**Lattice parameter a and band gap across crystals of space group R3**

The table lists lattice parameter a and band gap for 16 crystals of space group R3. We compute every value with PBE+D3(BJ), running GPAW 26.7.0.

<table>
<tr><th>crystal</th><th>a (Å)</th><th>band gap (eV)</th></tr>
<tr><td>CrMoGe2Te6</td><td>6.895</td><td>0.000</td></tr>
<tr><td>TaSbH2S6</td><td>5.903</td><td>0.000</td></tr>
<tr><td>Sn3Se5S</td><td>6.591</td><td>0.479</td></tr>
<tr><td>Sn3Se4S2</td><td>6.541</td><td>0.611</td></tr>
<tr><td>SnPbI6</td><td>7.561</td><td>0.629</td></tr>
<tr><td>Sn3SeS5</td><td>6.393</td><td>1.046</td></tr>
<tr><td>ZnGeBr6</td><td>6.440</td><td>1.333</td></tr>
<tr><td>TiPbBr6</td><td>7.046</td><td>1.424</td></tr>
<tr><td>MgGeBr6</td><td>6.512</td><td>1.425</td></tr>
<tr><td>SbAsI6</td><td>7.255</td><td>1.881</td></tr>
<tr><td>AlGaIn2O6</td><td>5.265</td><td>2.002</td></tr>
<tr><td>BiSbI6</td><td>7.460</td><td>2.134</td></tr>
<tr><td>Bi3SbI12</td><td>7.494</td><td>2.152</td></tr>
<tr><td>YSbI6</td><td>7.438</td><td>2.548</td></tr>
<tr><td>ScGaCl6</td><td>6.203</td><td>3.236</td></tr>
<tr><td>HfCdCl6</td><td>6.487</td><td>3.646</td></tr>
</table>

Of all these crystals, AlGaIn2O6 shows the smallest lattice parameter a at 5.265 Å, while SnPbI6 reaches 7.561 Å, the largest lattice parameter a here. If we plot band gap against lattice parameter a for these crystals, we get no clear pattern. Group the 5 crystals that contain iodine together, and their mean lattice parameter a comes to 7.442 Å. The rest come to 6.389 Å.